# Calculated net spin moments per atom of crystals of space group Immm

Calculated values of net spin moments per atom for 6 crystals of space group Immm follow. Method: LDA. Program: VASP. All calculations use structures relaxed earlier with PBEsol. Unlike the other columns, the mean atomic mass comes from the formula alone.

```
crystal	net moment per atom (μB)	mean atomic mass (u)
Mn2ZnS3	1.33	45
Co2Rh	1.08	74
Fe2MoB4	0.18	36
InCoAu2Sn2	0.10	134
NbVRu2O8	0.07	39
Al3CoNiRh	0.00	50
```

Of these crystals, Mn2ZnS3 has the largest net spin moment per atom, at 1.33 μB, and Al3CoNiRh the smallest net spin moment per atom, at 0.00 μB. The mean atomic mass shows no clear dependence on the net spin moment per atom in these data.